Data for crystals that contain cadmium: density, mean nearest-neighbour distance and band gap

Listed below are 11 crystals that contain cadmium with their density, mean nearest-neighbour distance and band gap. All values were computed with PBEsol using the unnamed plane-wave code. Such calculations leave open whether all of these crystals can be made. A part of them exists only on paper.

```json
[
  {"crystal": "CdCu2SnS4 (I-4)", "density (g/cm³)": 4.880, "mean nearest-neighbour distance (Å)": 2.3264, "band gap (eV)": 0.00},
  {"crystal": "CdHg3O4 (Pm-3m)", "density (g/cm³)": 11.672, "mean nearest-neighbour distance (Å)": 2.4009, "band gap (eV)": 0.00},
  {"crystal": "AlGaCd2As2S2 (Pm)", "density (g/cm³)": 4.720, "mean nearest-neighbour distance (Å)": 2.4012, "band gap (eV)": 0.86},
  {"crystal": "Zr2AlIn2CdNi4 (Amm2)", "density (g/cm³)": 8.077, "mean nearest-neighbour distance (Å)": 2.5583, "band gap (eV)": 0.00},
  {"crystal": "Mg3CdSe4 (P-43m)", "density (g/cm³)": 3.908, "mean nearest-neighbour distance (Å)": 2.5783, "band gap (eV)": 1.93},
  {"crystal": "Mg2ZnCdS4 (P4/mmm)", "density (g/cm³)": 4.154, "mean nearest-neighbour distance (Å)": 2.6061, "band gap (eV)": 0.00},
  {"crystal": "MgHf2CdFe4Re4 (P1)", "density (g/cm³)": 13.590, "mean nearest-neighbour distance (Å)": 2.6100, "band gap (eV)": 0.00},
  {"crystal": "CaZn5CdPt5 (P3m1)", "density (g/cm³)": 11.733, "mean nearest-neighbour distance (Å)": 2.6455, "band gap (eV)": 0.00},
  {"crystal": "MgCdS2 (P-3m1)", "density (g/cm³)": 4.442, "mean nearest-neighbour distance (Å)": 2.6476, "band gap (eV)": 1.36},
  {"crystal": "CdSnSbCl (Pmmn)", "density (g/cm³)": 6.188, "mean nearest-neighbour distance (Å)": 3.0017, "band gap (eV)": 0.00},
  {"crystal": "InCd (Fd-3m)", "density (g/cm³)": 7.917, "mean nearest-neighbour distance (Å)": 3.1400, "band gap (eV)": 0.00}
]
```

A larger band gap mostly goes with a lower density in these crystals. An exception is AlGaCd2As2S2: its band gap is larger than that of Mg2ZnCdS4 (0.86 eV against 0.00 eV), yet its density is higher (4.720 g/cm³ against 4.154 g/cm³). MgHf2CdFe4Re4 has the highest density in the table, 13.590 g/cm³. The lowest is that of Mg3CdSe4, 3.908 g/cm³.